The table lists the lattice parameter c and band gap of 12 crystals with the wurtzite structure, calculated with r2SCAN+SOC in the unnamed code.

| crystal | c (Å) | band gap (eV) |
|---|---|---|
| GeC | 5.3013 | 2.7 |
| LaN | 5.8642 | 1.4 |
| GaN | 5.1835 | 2.3 |
| CdS | 6.7644 | 1.6 |
| AlN | 4.9784 | 4.9 |
| AcN | 6.3071 | 0.3 |
| GaSn | 7.7371 | 0.0 |
| WN | 6.4295 | 0.0 |
| BN | 4.2078 | 5.7 |
| InSb | 7.6146 | 0.0 |
| CdTe | 7.5968 | 0.9 |
| TaN | 6.0838 | 0.0 |

Going down the group, each step lowers the band gap: BN 5.7 eV, AlN 4.9 eV, GaN 2.3 eV. As a rule, a larger band gap goes with a smaller lattice parameter c, though not in every case. The tendency fails for CdTe and TaN. Although CdTe has the larger band gap (0.9 eV against 0.0 eV), its lattice parameter c is larger (7.5968 Å against 6.0838 Å). CdS has a larger band gap than AcN (1.6 eV against 0.3 eV), yet a larger lattice parameter c (6.7644 Å against 6.3071 Å). This pair is a further exception.